# Table of Young's modulus and band gap for crystals that contain barium

8 crystals that contain barium listed. Their Young's modulus and band gap were calculated with RPBE, run in SIESTA.

| crystal | structure | Young's modulus (GPa) | band gap (eV) |
|---|---|---|---|
| Ba2TaAlO6 | Fm-3m | 232 | 3.540 |
| Ba2NbAlO6 | Fm-3m | 227 | 2.883 |
| BaSrHfTiO6 | F-43m | 238 | 2.366 |
| Ba2Hf2S3O3 | Fmmm | 158 | 0.884 |
| BaAuBi | P6_3/mmc | 52 | 0.000 |
| BaAgBi | P6_3/mmc | 52 | 0.000 |
| Ba2AgAuBi2 | P-6m2 | 51 | 0.000 |
| Ba2AgAuBi2 | P-3m1 | 51 | 0.000 |

4 crystals contain oxygen. Their mean band gap is 2.418 eV. The others average 0.000 eV. Where the Young's modulus is higher, the band gap is mostly larger as well. Compare BaSrHfTiO6 and Ba2TaAlO6. BaSrHfTiO6 has the higher Young's modulus, 238 GPa against 232 GPa. But its band gap is smaller, 2.366 eV against 3.540 eV.